The table lists gap between filled and empty levels, outward shift of the neighbours and maximum shift of a host atom for 17 point defects in crystals that contain aluminium. All values were calculated with r2SCAN+D3(BJ) in the unnamed code.

| crystal | crystal structure | defect | gap between filled and empty levels (eV) | mean outward shift of neighbours (Å) | max. shift of a host atom (Å) |
|---|---|---|---|---|---|
| AlGa2Te3 | C2/m | Te vacancy (next to 3 Ga), cell of 35 atoms | 1.08 | -0.209 | 0.7 |
| AlIn2Cu3O6 | C2/m | Al-on-Cu antisite (4-fold site), cell of 36 atoms | 0.52 | -0.092 | 0.4 |
| Al4Ga2P3N3 | P3m1 | N vacancy (site 1 of 3), cell of 47 atoms | 0.00 | -0.023 | 0.4 |
| ScAlGa2O6 | R3 | Al vacancy, cell of 39 atoms | 0.63 | 0.222 | 0.4 |
| AlB2PN2 | Cm | Al vacancy, cell of 35 atoms | 0.00 | 0.040 | 0.3 |
| Al3B2AsP4 | R3m | B-on-Al antisite (site 3 of 3), cell of 40 atoms | 0.48 | -0.247 | 0.3 |
| AlIn5As6 | Cm | In-on-As antisite (site 5 of 6), cell of 24 atoms | 0.00 | 0.116 | 0.3 |
| AlIn5N6 | P3m1 | In vacancy (site 1 of 5), cell of 35 atoms | 0.14 | 0.178 | 0.2 |
| Sc2AlGaO6 | R3 | Sc vacancy (site 2 of 2), cell of 39 atoms | 0.18 | 0.139 | 0.2 |
| Al2GaInN4 | I-4 | In-on-Ga antisite, cell of 40 atoms | 2.53 | 0.159 | 0.2 |
| AlGa3In3Sb7 | R3m | In-on-Ga antisite (site 2 of 3), cell of 42 atoms | 0.06 | 0.129 | 0.2 |
| YAl6GaIn4N12 | P1 | N vacancy (site 8 of 12), cell of 23 atoms | 0.00 | 0.048 | 0.2 |
| AlGaIn2O6 | P-6m2 | Ga-on-In antisite, cell of 30 atoms | 2.46 | -0.133 | 0.1 |
| AlGaO3 | R32 | O vacancy (site 2 of 2), cell of 39 atoms | 3.20 | -0.027 | 0.1 |
| Al2GaN3 | Cmc2_1 | Ga-on-Al antisite (site 2 of 2), cell of 48 atoms | 3.92 | 0.049 | 0.1 |
| Al4Se3S | P3m1 | Se-on-S antisite, cell of 32 atoms | 1.46 | 0.047 | 0.0 |
| AlP | zinc blende | P-on-Al antisite, cell of 54 atoms | 0.04 | 0.031 | 0.0 |

The Al vacancy in ScAlGa2O6 has the largest outward shift of the neighbours in the table, 0.222 Å. The smallest outward shift of the neighbours belongs to the B-on-Al antisite in Al3B2AsP4, with -0.247 Å. The outward shift of the neighbours and the maximum shift of a host atom show no clear relation in this table.